The mean nearest-neighbour distance and density of crystals of space group Pm

The table below lists the mean nearest-neighbour distance and density of 8 crystals of space group Pm, calculated with GFN1-xTB in tblite. Unlike the other columns, the mean atomic mass needs no calculation. The formula gives it.

| crystal | mean nearest-neighbour distance (Å) | density (g/cm³) | mean atomic mass (u) |
|---|---|---|---|
| AuB3P3 | 1.8365 | 4.5 | 46.0 |
| Ge6SnC | 2.3019 | 5.3 | 70.8 |
| Ga7BAs8 | 2.3640 | 5.1 | 68.6 |
| Si16Ge2SnPb | 2.4373 | 3.3 | 46.0 |
| W4Se3S5 | 2.4406 | 8.9 | 94.4 |
| Al2Ga3InAs6 | 2.4421 | 4.9 | 69.0 |
| Al3In3SbAs2P3 | 2.4607 | 4.5 | 65.8 |
| Ga3AlAs4 | 2.4616 | 4.8 | 67.0 |

A rough rule holds in this set. A higher density tends to come with a higher mean atomic mass. Treat it as a tendency only. Here is a case that breaks the rule. Ga7BAs8 has a density of 5.1 g/cm³, Al2Ga3InAs6 one of 4.9 g/cm³. So the density is higher for Ga7BAs8. Its mean atomic mass is 68.6 u, though, and that is lower than 69.0 u for Al2Ga3InAs6. Compare Al2Ga3InAs6 and Ga7BAs8. The atoms of Al2Ga3InAs6 are heavier, yet Al2Ga3InAs6 is less dense. The volume per atom settles it: 23.4 Å³ for Al2Ga3InAs6, 22.4 Å³ for Ga7BAs8. Which crystal has the highest density? It is W4Se3S5, at 8.9 g/cm³. The lowest belongs to Si16Ge2SnPb, at 3.3 g/cm³.